For 14 crystals of space group R3, the bulk modulus, transverse speed of sound, elastic constant C11 and shear modulus were calculated with PET-OMAD-S using UPET, and the results are collected below.

| crystal | bulk modulus (GPa) | transverse speed of sound (km/s) | C11 (GPa) | shear modulus (GPa) |
|---|---|---|---|---|
| AlGa7Sb2As6 | 56.4 | 2.4 | 101 | 32.40 |
| ScAlGaInSe6 | 70.0 | 2.1 | 111 | 23.15 |
| Sc2AlGaSe6 | 71.5 | 2.4 | 110 | 27.23 |
| AlGa7As6N2 | 76.2 | 2.8 | 146 | 46.31 |
| Li7SbO6 | 91.6 | 4.2 | 166 | 60.26 |
| Li7TaO6 | 96.6 | 3.9 | 168 | 63.24 |
| Li2ZrMoO6 | 100.6 | 3.7 | 178 | 64.86 |
| Li2NbBiO6 | 107.0 | 3.4 | 183 | 70.57 |
| Li2TiMoO6 | 108.2 | 3.6 | 199 | 55.22 |
| Li2HfMoO6 | 108.9 | 3.4 | 192 | 68.29 |
| Li2MoSnO6 | 123.8 | 4.0 | 217 | 82.12 |
| Ti3V3GaGe | 137.5 | 2.8 | 203 | 49.69 |
| Ni4Si3Ge | 168.7 | 2.2 | 234 | 35.32 |
| TaSi5C6 | 202.3 | 5.1 | 391 | 127.03 |

Across the table, a higher bulk modulus and a higher elastic constant C11 generally occur together. The trend does not hold for Sc2AlGaSe6 and ScAlGaInSe6, among others: Sc2AlGaSe6 has the higher bulk modulus of the two (71.5 GPa against 70.0 GPa) but a lower elastic constant C11 (110 GPa against 111 GPa). The bulk modulus is highest for TaSi5C6, at 202.3 GPa, and lowest for AlGa7Sb2As6, at 56.4 GPa.